Calculated mean nearest-neighbour distances of crystals of the Cu3Au type

I calculated the mean nearest-neighbour distances of 8 crystals of the Cu3Au type with PBE, using GPAW 26.7.0, and put the results in the table below. The average atomic mass is fixed by the formula, so it doesn't depend on the calculations.

```
crystal  mean nearest-neighbour distance (Å)  mean atomic mass (u)
AlNi3                                 2.5225                    51
CoCu3                                 2.5561                    62
AgPt3                                 2.8267                   173
Al3In                                 3.0089                    49
ScIn3                                 3.2014                    97
AlPb3                                 3.4491                   162
LaBi3                                 3.5528                   191
BaPb3                                 3.6354                   190
```

As a rough trend, the entries with a larger mean nearest-neighbour distance also have a higher mean atomic mass. One case that doesn't fit is Al3In compared with CoCu3. The mean nearest-neighbour distance of Al3In is 3.0089 Å and that of CoCu3 is 2.5561 Å, but the mean atomic mass of Al3In (49 u) is lower than the 62 u of CoCu3. BaPb3 has the largest mean nearest-neighbour distance in the table at 3.6354 Å, and AlNi3 has the smallest mean nearest-neighbour distance at 2.5225 Å.